Here are 9 crystals that contain lithium with their longitudinal speed of sound, Debye temperature, band gap and Young's modulus. Every value comes from a PBEsol calculation run in VASP.

```
crystal,structure,longitudinal speed of sound (km/s),elastic Debye temperature (K),band gap (eV),Young's modulus (GPa)
BaLi,CsCl type,2.610,149.5,0.000,17.56
LiZn,Fd-3m,4.542,363.9,0.000,75.32
LiMnAs,P4/nmm,4.262,342.1,0.000,79.27
Li3Ag,Cu3Au type,3.664,255.7,0.000,32.51
LiMgSn,half-Heusler,3.790,231.8,0.000,38.31
LiGa2CuTe4,I-4,3.518,203.9,0.857,48.38
KLiI2,P4/mmm,2.741,152.4,3.399,20.42
Na3LiH4,Pm-3m,6.602,593.1,3.405,54.51
CsLiF2,P4/mmm,3.765,240.1,3.823,36.44
```

No crystal in the table exceeds the Debye temperature of Na3LiH4, at 593.1 K, and none falls below that of BaLi, at 149.5 K. Crystals with a higher Debye temperature tend to have a higher longitudinal speed of sound as well, though not in every case. Not every crystal fits. Li3Ag has a Debye temperature of 255.7 K and LiMgSn one of 231.8 K, so the Debye temperature of Li3Ag is higher. Yet the longitudinal speed of sound of Li3Ag is lower: 3.664 km/s against 3.790 km/s.